For 7 crystals that contain rubidium we calculated the effective hole mass and band gap with r2SCAN in VASP 6.6.1, and the table collects the results.

```
crystal                     hole mass (mₑ)  band gap (eV)
RbGeBr3 (cubic perovskite)            0.05            0.6
Rb2LuTlCl6 (P4/mmm)                   0.26            0.7
Rb3BrO (Pm-3m)                        1.10            0.8
Rb2LiVS4 (Fddd)                       2.00            1.9
Rb4B4Se5S7 (P1)                       1.32            2.3
RbO (Immm)                            2.72            2.3
RbN3 (P4/mmm)                         2.18            4.2
```

The band gap spans from 0.6 eV for RbGeBr3 up to 4.2 eV for RbN3. In general, a larger band gap comes with a larger effective hole mass in this table, with some exceptions. Not every pair fits. For Rb4B4Se5S7 the band gap is 2.3 eV and for Rb2LiVS4 it is 1.9 eV, so Rb4B4Se5S7 is ahead there. Its effective hole mass, however, is smaller: 1.32 mₑ for Rb4B4Se5S7, 2.00 mₑ for Rb2LiVS4.